Crystals that contain oxygen: band gap and volume per atom

The table lists the band gap and volume per atom of 14 crystals that contain oxygen, calculated with vdW-DF-C09 in SIESTA. The column of mean atomic mass is taken from the formula alone.

| crystal | mean atomic mass (u) | band gap (eV) | volume per atom (Å³) |
|---|---|---|---|
| Ca3V2O8 (C2/m) | 26.9 | 3.40 | 12.63 |
| TaNb2AsO10 (Pm) | 43.0 | 0.00 | 13.48 |
| KLi2AuO2 (I4mm) | 47.0 | 2.70 | 14.40 |
| Ba2LaTaO6 (R-3) | 69.1 | 3.61 | 15.93 |
| KGaO2 (R-3m) | 35.2 | 3.18 | 12.19 |
| GeSnO2 (Imma) | 55.8 | 0.41 | 15.99 |
| Sr2HfSnO6 (P4/mmm) | 56.8 | 2.29 | 13.74 |
| BaZrAl2O6 (P4/mmm) | 37.9 | 1.63 | 10.55 |
| BaTiO3 (P4mm) | 46.6 | 1.79 | 12.75 |
| Na2NbSbO6 (R-3) | 35.7 | 2.14 | 11.93 |
| Ba2CuSb2O6 (I4/mmm) | 61.6 | 0.00 | 15.87 |
| Na2TaNbO6 (R3) | 41.6 | 2.54 | 11.90 |
| Ba2SrNb3O9 (Cmmm) | 52.3 | 0.00 | 13.47 |
| NbFeO4 (I-4m2) | 35.5 | 0.00 | 12.28 |

Broadly, mean atomic mass and volume per atom rise together, so a higher mean atomic mass usually means a larger volume per atom. The trend fails for BaZrAl2O6 against Ca3V2O8. With the higher mean atomic mass (37.9 u against 26.9 u), BaZrAl2O6 has the smaller volume per atom (10.55 Å³ against 12.63 Å³). At the extremes of volume per atom stand GeSnO2 with 15.99 Å³ and BaZrAl2O6 with 10.55 Å³.